## Results for point defects in crystals that contain germanium: maximum gap near the Fermi level and defect formation energy

The table lists maximum gap near the Fermi level and defect formation energy for 16 point defects in crystals that contain germanium, calculated with r2SCAN in VASP 6.6.1.

```
crystal	crystal structure	defect	max. gap near the Fermi level (eV)	defect formation energy (eV)
Si3Ge	P-4m2	Cu interstitial, cell of 33 atoms	0.34	1.85
Ge2SiN4	Cc	N vacancy (site 2 of 4), cell of 27 atoms	0.79	3.62
SiGe3	C2/m	Ge vacancy (next to 2 Ge and 2 Si), cell of 31 atoms	0.22	3.52
SiGe2Sn	P-4m2	Ge-on-Sn antisite, cell of 32 atoms	0.29	-0.14
Mg2TiGeO6	R3	Ge-on-Mg antisite (site 2 of 2), cell of 40 atoms	2.28	5.57
Si5Ge	Cm	Ge-on-Si antisite (site 5 of 10), cell of 36 atoms	0.61	0.16
Zn2SiGeAs4	I-4	Si-on-Ge antisite, cell of 40 atoms	1.08	-0.18
CuIrGeS4	Imma	S vacancy (next to 1 Cu, 1 Ge and 2 Ir), cell of 27 atoms	0.70	3.24
Si7Ge8Sn	F-43m	Ge-on-Si antisite (site 1 of 2), cell of 32 atoms	0.58	-0.03
SiGe5N8	I-4	Ge vacancy (site 1 of 2), cell of 27 atoms	1.10	8.03
Ge3N4	P31c	O interstitial, cell of 29 atoms	2.21	1.16
CsGeI3	R3m	Cs vacancy, cell of 44 atoms	1.25	4.05
Hf2SiGeO8	I-4	Hf vacancy (site 2 of 2), cell of 23 atoms	5.30	19.62
SiGeO4	C2	O vacancy (site 3 of 5), cell of 35 atoms	4.68	4.06
LiGe2N3	Cmc2_1	N vacancy (3-fold site), cell of 35 atoms	1.27	3.41
Si3Ge3N8	Cc	Si vacancy (site 1 of 3), cell of 27 atoms	2.26	11.82
```

The maximum gap near the Fermi level ranges from 0.22 eV for the Ge vacancy in SiGe3 to 5.30 eV for the Hf vacancy in Hf2SiGeO8. Maximum gap near the Fermi level and defect formation energy tend to move together here. Crystals with a larger maximum gap near the Fermi level mostly show a higher defect formation energy.

Compared with the Ge vacancy in SiGe3, the Si-on-Ge antisite in Zn2SiGeAs4 has a larger maximum gap near the Fermi level (1.08 eV against 0.22 eV) but a lower defect formation energy (-0.18 eV against 3.52 eV), contrary to the tendency. The Si-on-Ge antisite in Zn2SiGeAs4 and the Ge vacancy in SiGe5N8 are nearly matched in maximum gap near the Fermi level, at 1.08 eV and 1.10 eV. Their defect formation energy values, -0.18 eV and 8.03 eV, are not. Averaged over the 3 entries that contain oxygen, the maximum gap near the Fermi level is 4.09 eV, compared with 0.98 eV for the rest. The energies below are for neutral defects and assume that atoms are exchanged with the pure elements.